Formation energy and minimum direct gap in a set of crystals of space group I-4m2

For 16 crystals of space group I-4m2 the calculated formation energy and minimum direct gap are given below. The calculations used SCAN and were run in VASP 6.6.1. The mean atomic mass is not a calculated result. It follows directly from the formula.

```
crystal    mean atomic mass (u)  formation energy (eV/atom)  minimum direct gap (eV)
Si5Sn                     43.19                       0.117                     0.49
Si3Ge5Sn2                 68.48                       0.086                     0.29
Si4Ge5Sn                  59.42                       0.069                     0.42
Si5Ge                     35.51                       0.011                     0.82
Al3Sb2As                  66.56                      -0.307                     1.21
In5As2P3                  81.69                      -0.323                     0.52
Al2BAsP2                  33.61                      -0.340                     1.14
Al2InAsP2                 50.94                      -0.551                     2.08
Al2GaAsP2                 43.43                      -0.594                     1.99
Cd3SeS2                   80.05                      -0.742                     1.23
ZrGeO4                    37.98                      -2.707                     3.87
KInF4                     38.32                      -2.732                     4.82
KGaF4                     30.80                      -2.872                     6.09
KAlF4                     23.68                      -3.538                     7.46
ZrTiO4                    33.85                      -3.567                     2.90
KScF4                     26.67                      -3.717                     6.44
```

Broadly, a higher formation energy comes with a smaller minimum direct gap in this table, although the pattern is not strict. The tendency does not hold for Al2InAsP2 and Cd3SeS2. Although Al2InAsP2 has the higher formation energy, -0.551 eV/atom compared with -0.742 eV/atom, its minimum direct gap of 2.08 eV is larger than the 1.23 eV of Cd3SeS2. The same kind of departure appears for KInF4 and ZrTiO4. Here KInF4 reaches a higher formation energy, -2.732 eV/atom as opposed to -3.567 eV/atom, and still its minimum direct gap is larger, at 4.82 eV compared with 2.90 eV for ZrTiO4. When one element is replaced by the next one down its group, the minimum direct gap goes down every time: KAlF4 7.46 eV, KGaF4 6.09 eV, KInF4 4.82 eV. Among the 4 crystals that contain fluorine, the mean minimum direct gap is 6.20 eV, compared with 1.41 eV for the remaining ones.